Here we collect the surface energy and ionisation energy of 12 films with (100) faces. The values come from calculations with PBEsol, run in the unnamed code.

```
crystal         crystal structure    film  surface energy (J/m²)  ionisation energy (eV)
BaY2NiO5(100)                Immm   5.6 Å                   1.42                     3.2
MgH2(100)                  rutile   6.7 Å                   0.65                     5.8
Sr2HfRuO6(100)               I4/m   5.6 Å                   1.30                     4.0
CaSb2(100)                   Cmcm   4.6 Å                   0.66                     3.9
SiO2(100)                P4_32_12  12.6 Å                   2.03                     6.9
SrBiIO2(100)                 Cmcm   8.8 Å                   0.92                     5.7
ZrO2(100)                P4_2/nmc   9.0 Å                   1.52                     5.1
CdSn4Se5(100)                I4/m  18.6 Å                   0.38                     4.2
ScHfTaO6(100)              P4_2nm   7.2 Å                   1.26                     7.6
BaScIO2(100)                 Cmcm   6.0 Å                   0.87                     6.0
KAuS(100)                    Cmcm  12.5 Å                   0.20                     4.5
TiO2(100)                    Pbcn   4.5 Å                   1.21                     7.9
```

TiO2(100) has the highest ionisation energy in the table, 7.9 eV. BaY2NiO5(100) has the lowest, 3.2 eV. The ionisation energy and the surface energy appear unrelated in this table.